### Selenium vacancies: outward shift of the neighbours, maximum shift of a host atom and maximum gap near the Fermi level

The table below lists outward shift of the neighbours, maximum shift of a host atom and maximum gap near the Fermi level for 10 selenium vacancies, calculated with PBEsol in the unnamed code.

| crystal | crystal structure | defect | mean outward shift of neighbours (Å) | max. shift of a host atom (Å) | max. gap near the Fermi level (eV) |
|---|---|---|---|---|---|
| Cd3Se2S | Cm | Se vacancy (site 3 of 4), cell of 35 atoms | -0.320 | 0.72 | 1.271 |
| Zn2SeS | R3m | Se vacancy, cell of 27 atoms | -0.311 | 0.61 | 2.082 |
| Mg2SeS | P-4m2 | Se vacancy, cell of 31 atoms | -0.291 | 0.29 | 1.857 |
| MgCd5Se6 | P3m1 | Se vacancy (site 3 of 6), cell of 47 atoms | -0.290 | 0.80 | 1.046 |
| ZnSe | R3m | Se vacancy (site 2 of 4), cell of 31 atoms | -0.261 | 0.70 | 1.197 |
| Cd4SeS3 | P3m1 | Se vacancy, cell of 31 atoms | -0.240 | 0.59 | 1.107 |
| InSbSe3 | – | Se vacancy (next to 3 Sb), sheet, cell of 34 atoms | -0.115 | 0.14 | 0.321 |
| ZnHg3Se2S2 | Pmm2 | Se vacancy, cell of 31 atoms | -0.114 | 0.78 | 0.615 |
| HgCdSe2 | Cm | Se vacancy (site 4 of 6), cell of 23 atoms | -0.088 | 1.58 | 0.491 |
| GaInAg2Se4 | I-4 | Se vacancy, cell of 31 atoms | 0.139 | 0.88 | 0.639 |

Crystals with a larger outward shift of the neighbours tend to have a smaller maximum gap near the Fermi level, though not in every case. The tendency does not hold for the Se vacancy in GaInAg2Se4 and the Se vacancy in InSbSe3. Although the Se vacancy in GaInAg2Se4 has the larger outward shift of the neighbours, 0.139 Å compared with -0.115 Å, its maximum gap near the Fermi level of 0.639 eV is larger than the 0.321 eV of the Se vacancy in InSbSe3. The 5 crystals that contain sulfur have a mean maximum gap near the Fermi level of 1.386 eV, the others one of 0.739 eV. A pair close in outward shift of the neighbours but not in maximum gap near the Fermi level is the Se vacancy in Mg2SeS and the Se vacancy in MgCd5Se6: outward shift of the neighbours -0.291 Å and -0.290 Å, maximum gap near the Fermi level 1.857 eV and 1.046 eV. The maximum gap near the Fermi level is largest for the Se vacancy in Zn2SeS, with 2.082 eV, and smallest for the Se vacancy in InSbSe3, with 0.321 eV.